# Calculated band gap and electron affinity for sheets that contain sulfur

We use the unnamed code to calculate, with r2SCAN, the band gap and electron affinity of 7 sheets that contain sulfur. The table collects the results. Before these calculations, we relax the crystal structures with PBE+D3(BJ).

```
crystal                  form  band gap (eV)  electron affinity (eV)
In2SeS               2 layers          1.609                   4.625
Hf2Se3S          single layer          0.879                   5.054
NiPS3                2 layers          0.736                   4.889
Sb2TeSeS             3 layers          0.678                   4.706
TiSnS4           single layer          0.286                   6.373
GeSeS            single layer          0.192                   5.827
MnS2      parallel, S over Mn          0.163                   5.593
```

On the whole, the crystals with the larger electron affinity have the smaller band gap. Compare Hf2Se3S and Sb2TeSeS. The electron affinity of Hf2Se3S is larger, 5.054 eV against 4.706 eV, but its band gap is larger: 0.879 eV against 0.678 eV. Of all entries, TiSnS4 shows the largest electron affinity (6.373 eV), while In2SeS shows the smallest electron affinity (4.625 eV). Splitting the table, we find a mean electron affinity of 5.053 eV among the 4 crystals that contain selenium and 5.618 eV among the remaining ones.